The table below lists distance to the site's neighbours and substitution energy for 8 point defects in crystals that contain carbon. All values were calculated at the PET-OMAD-S level with UPET.

| crystal | crystal structure | defect | mean distance to neighbours (Å) | substitution energy (eV) |
|---|---|---|---|---|
| Ti3NbAl2C2 | P3m1 | N-doped, cell of 32 atoms | 2.08 | −2.34 |
| Si5Ge3C2 | R3m | B-doped, cell of 30 atoms | 2.11 | −1.04 |
| TiMoC2 | R-3m | V-doped, cell of 28 atoms | 2.11 | −0.96 |
| Ti4Al2CN | P-3m1 | Si-doped, cell of 32 atoms | 2.89 | −0.46 |
| Si4SnC5 | P3m1 | P-doped, cell of 40 atoms | 2.17 | 0.77 |
| LiC6 | P6/mmm | Mg-doped, −3% biaxial strain in the (0001) plane, cell of 42 atoms | 2.34 | 2.05 |
| ZrNb3C4 | R-3m | W-doped, cell of 32 atoms | 2.23 | 2.35 |
| ZrSiC2 | P3m1 | Bi-doped, cell of 36 atoms | 2.26 | 2.73 |

There is a tendency for the substitution energy to be higher in crystals whose distance to the site's neighbours is larger, with some exceptions. The tendency does not hold for Si-doped Ti4Al2CN compared with W-doped ZrNb3C4. With a larger distance to the site's neighbours (2.89 Å, against 2.23 Å for W-doped ZrNb3C4), Si-doped Ti4Al2CN has a lower substitution energy, −0.46 eV against 2.35 eV. Bi-doped ZrSiC2 has the highest substitution energy in this set (2.73 eV). The lowest value is that of N-doped Ti3NbAl2C2 (−2.34 eV). The 3 crystals that contain titanium have a mean substitution energy of −1.25 eV. For the others the mean is 1.37 eV.